Calculations with r2SCAN, performed in GPAW 26.7.0, provide the band gap and volume per atom of the 16 crystals with the Heusler structure that contain antimony gathered in the following table. Unlike the other columns, the mean atomic mass is fixed by the formula and needs no calculation.

<table>
<tr><th>crystal</th><th>band gap (eV)</th><th>volume per atom (Å³)</th><th>mean atomic mass (u)</th></tr>
<tr><td>Ba2AgSb</td><td>0.436</td><td>36.37</td><td>126.07</td></tr>
<tr><td>Li2CuSb</td><td>0.000</td><td>15.82</td><td>49.80</td></tr>
<tr><td>RbLi2Sb</td><td>1.562</td><td>25.46</td><td>55.28</td></tr>
<tr><td>Li2AgSb</td><td>0.000</td><td>17.69</td><td>60.88</td></tr>
<tr><td>MnPd2Sb</td><td>0.000</td><td>16.81</td><td>97.38</td></tr>
<tr><td>MnNi2Sb</td><td>0.000</td><td>13.72</td><td>73.52</td></tr>
<tr><td>LiAg2Sb</td><td>0.000</td><td>19.07</td><td>86.11</td></tr>
<tr><td>CsLi2Sb</td><td>1.096</td><td>28.45</td><td>67.14</td></tr>
<tr><td>CsNa2Sb</td><td>1.143</td><td>32.86</td><td>75.16</td></tr>
<tr><td>Mg2AgSb</td><td>0.000</td><td>21.29</td><td>69.56</td></tr>
<tr><td>KLi2Sb</td><td>1.865</td><td>23.27</td><td>43.68</td></tr>
<tr><td>Ca2AgSb</td><td>0.000</td><td>26.72</td><td>77.45</td></tr>
<tr><td>Li2TlSb</td><td>0.488</td><td>21.83</td><td>85.00</td></tr>
<tr><td>NaLi2Sb</td><td>1.199</td><td>19.81</td><td>39.66</td></tr>
<tr><td>LiPd2Sb</td><td>0.000</td><td>15.90</td><td>85.39</td></tr>
<tr><td>CsK2Sb</td><td>1.618</td><td>40.12</td><td>83.22</td></tr>
</table>

A larger volume per atom generally goes along with a larger band gap in this set. Among the departures from this tendency is Ba2AgSb. Its volume per atom of 36.37 Å³ exceeds the 23.27 Å³ of KLi2Sb, whereas its band gap (0.436 eV) is smaller than the 1.865 eV found for KLi2Sb.